**Band gap, formation energy and mean nearest-neighbour distance of crystals of space group Imm2 that contain phosphorus from calculation**

For 9 crystals of space group Imm2 that contain phosphorus, the band gap, formation energy and mean nearest-neighbour distance given below were calculated with WC using SIESTA. Whether every crystal listed here can actually be made is not settled by these calculations, and some are purely hypothetical.

| crystal | band gap (eV) | formation energy (eV/atom) | mean nearest-neighbour distance (Å) |
|---|---|---|---|
| Ga5As3P2 | 0.8 | -0.348 | 2.4033 |
| Al5As3P2 | 1.3 | -0.522 | 2.4107 |
| Al5As4P | 1.4 | -0.504 | 2.4338 |
| Al3Ga2As4P | 1.2 | -0.431 | 2.4468 |
| GaIn2AsP2 | 0.4 | -0.232 | 2.4959 |
| Al3Sb2As4P | 0.0 | -0.031 | 2.5185 |
| GaSb2AsP2 | 0.0 | 0.229 | 2.5538 |
| In5As3P2 | 0.0 | -0.207 | 2.5920 |
| In8Sb6AsP | 0.0 | -0.084 | 2.7247 |

A higher formation energy tends to go with a smaller band gap in this table. The tendency does not hold for Al5As4P and Al5As3P2. Although Al5As4P has the higher formation energy, -0.504 eV/atom compared with -0.522 eV/atom, its band gap of 1.4 eV is larger than the 1.3 eV of Al5As3P2.